We calculated the density of states near the Fermi level and work function of 7 films that contain gold with PBE+D3(BJ), running the calculations in VASP 6.6.1. The table gathers the results. The structures used here were relaxed beforehand with PBEsol, another method.

```
crystal          crystal structure                    film  DOS within 0.2 eV of the Fermi level (states/eV per atom)  work function (eV)
Cu2AuO6(001)                     –  7 Å, Cu at the surface                                                        1.8               6.758
Ga4In2Au3(0001)              P-3m1                  10.8 Å                                                        0.4               3.959
AuO2(001)                        –  7 Å, Au at the surface                                                        1.1               6.402
CuAuSb2(10-10)               P-3m1                  14.9 Å                                                        0.3               4.372
Ag2AuO6(001)                     –  7 Å, Ag at the surface                                                        1.5               6.542
LiAuAsCl(010)                 Pmmn                   9.5 Å                                                        0.2               4.582
AuSn2Sb2(100)                 Aea2                  13.1 Å                                                        0.4               4.178
```

In this table, density of states near the Fermi level and work function tend to move in the same direction, with a higher density of states near the Fermi level in most cases pairing with a larger work function. The trend breaks for Ga4In2Au3(0001) and LiAuAsCl(010): Ga4In2Au3(0001) has a higher density of states near the Fermi level (0.4 states/eV per atom, against 0.2 states/eV per atom for LiAuAsCl(010)), but the work function of Ga4In2Au3(0001) is smaller, at 3.959 eV against 4.582 eV.